## A computational survey of static permittivity, density and formation energy in crystals of space group I4_1/amd

For 6 crystals of space group I4_1/amd, the static permittivity, density and formation energy were determined by calculation. The method was LDA and the code was VASP. The mean atomic mass is not a calculated quantity but follows directly from the chemical formula.

\begin{tabular}{lrrrr}
\hline
crystal & mean atomic mass (u) & static relative permittivity & density (g/cm³) & formation energy (eV/atom) \\
\hline
SnO2 & 50 & 9 & 6.194 & -1.968 \\
TiO2 & 27 & 42 & 3.991 & -3.462 \\
CeO2 & 57 & 20 & 5.491 & -3.579 \\
HfSiO4 & 45 & 11 & 7.146 & -3.637 \\
ZrO2 & 41 & 15 & 4.883 & -3.811 \\
HfO2 & 70 & 12 & 8.633 & -3.948 \\
\hline
\end{tabular}

Values of the static permittivity range from 9 for SnO2 to 42 for TiO2. On the whole, the data show an inverse tendency, with a lower static permittivity mostly found alongside a higher density. Comparing HfO2 with SnO2 illustrates a departure from the trend. With a density of 8.633 g/cm³ against 6.194 g/cm³, HfO2 might be expected to follow the pattern, yet its static permittivity of 12 is higher than the 9 found for SnO2. Along the series TiO2 42, ZrO2 15, HfO2 12, in which a single element is replaced by the one below it in its group, the static permittivity decreases at every step.